All the values in the table below come from calculations, not measurements: rev-vdW-DF2 in CP2K 2026.2 was used to work out the mean nearest-neighbour distance, work function and surface energy of 9 films with (11-20) faces.

<table>
<tr><th>crystal</th><th>crystal structure</th><th>film</th><th>mean nearest-neighbour distance (Å)</th><th>work function (eV)</th><th>surface energy (J/m²)</th></tr>
<tr><td>PdTeSe(11-20)</td><td>P3m1</td><td>7.8 Å</td><td>2.5997</td><td>4.91</td><td>0.87</td></tr>
<tr><td>InBSbN(11-20)</td><td>P3m1</td><td>5.4 Å</td><td>1.8308</td><td>4.69</td><td>0.47</td></tr>
<tr><td>MoN(11-20)</td><td>WC type</td><td>5.7 Å</td><td>2.1000</td><td>4.42</td><td>2.34</td></tr>
<tr><td>Pb2SeS(11-20)</td><td>R-3m</td><td>6.5 Å</td><td>2.9591</td><td>4.35</td><td>0.68</td></tr>
<tr><td>Al2CS(11-20)</td><td>R-3m</td><td>4.8 Å</td><td>2.0462</td><td>4.13</td><td>1.86</td></tr>
<tr><td>HfN(11-20)</td><td>wurtzite</td><td>8.6 Å</td><td>2.0620</td><td>3.73</td><td>1.37</td></tr>
<tr><td>LuB2(11-20)</td><td>P6/mmm</td><td>6.4 Å</td><td>1.9954</td><td>3.65</td><td>2.87</td></tr>
<tr><td>BaPdAs(11-20)</td><td>P-6m2</td><td>4.3 Å</td><td>2.6830</td><td>3.51</td><td>0.87</td></tr>
<tr><td>Ba2N(11-20)</td><td>R-3m</td><td>9.9 Å</td><td>2.5876</td><td>2.10</td><td>0.42</td></tr>
</table>

Of the crystals in the table, PdTeSe(11-20) has the largest work function, at 4.91 eV, and Ba2N(11-20) has the smallest, at 2.10 eV. Sorting the table by mean nearest-neighbour distance does not put the work function into any recognisable order. Compare PdTeSe(11-20) with Ba2N(11-20). Their mean nearest-neighbour distance is almost identical, at 2.5997 Å and 2.5876 Å, yet the work function is 4.91 eV for PdTeSe(11-20) and 2.10 eV for Ba2N(11-20).